## Calculated band gaps of crystals that contain zirconium

The band gaps shown here for 8 crystals that contain zirconium come from B3LYP calculations run in the unnamed plane-wave code. For the structures, we relied on a prior relaxation with PBEsol. No calculation is needed for the mean atomic mass, since the formula fixes it.

| crystal | mean atomic mass (u) | band gap (eV) |
|---|---|---|
| ZrAl2PbO6 (R32) | 45 | 3.672 |
| BaSrZrTiO6 (P4/n) | 46 | 4.324 |
| Sr4Zr2HfTiO12 (P4/m) | 48 | 4.546 |
| BaZrAl2O6 (R32) | 38 | 4.899 |
| SrZrAl2O6 (R32) | 33 | 5.457 |
| Sr2ZrHfO6 (P4/mcc) | 54 | 5.774 |
| ZrO2 (Pnma) | 41 | 6.267 |
| Sr2ZrGeO6 (Fm-3m) | 44 | 6.362 |

Sr2ZrGeO6 comes out on top for band gap with 6.362 eV, while ZrAl2PbO6 sits at the bottom with 3.672 eV. The mean atomic mass doesn't follow the band gap in any obvious pattern across this table. Keep in mind that these results say nothing about whether each crystal can be made. Some are known only from calculations.